### Crystals with the hcp structure compared by entropy at 298 K and lattice parameter c

For 13 crystals with the hcp structure, we calculated the entropy at 298 K and lattice parameter c with PET-OMAD-S, using UPET, and collect the results here.

\begin{tabular}{lrr}
\hline
crystal & entropy at 298 K (J/(K·mol of atoms)) & c (Å) \\
\hline
Mg & 31.4 & 5.15 \\
Y & 44.9 & 5.58 \\
Zr & 39.3 & 5.11 \\
Hf & 45.8 & 4.99 \\
Be & 9.0 & 3.55 \\
Ru & 26.8 & 4.24 \\
Ba & 63.9 & 7.11 \\
Sc & 34.7 & 5.08 \\
Os & 31.2 & 4.31 \\
Ti & 30.2 & 4.58 \\
Sr & 54.3 & 6.85 \\
Pb & 66.1 & 5.74 \\
Ag & 41.7 & 4.72 \\
\hline
\end{tabular}

The highest entropy at 298 K in the table belongs to Pb (66.1 J/(K·mol of atoms)), the lowest to Be (9.0 J/(K·mol of atoms)). Looking across the table, entropy at 298 K and lattice parameter c mostly move together, a higher entropy at 298 K usually meaning a larger lattice parameter c. Despite an entropy at 298 K of 45.8 J/(K·mol of atoms), higher than the 31.4 J/(K·mol of atoms) of Mg, Hf has a lattice parameter c of 4.99 Å, which is smaller than the 5.15 Å of Mg.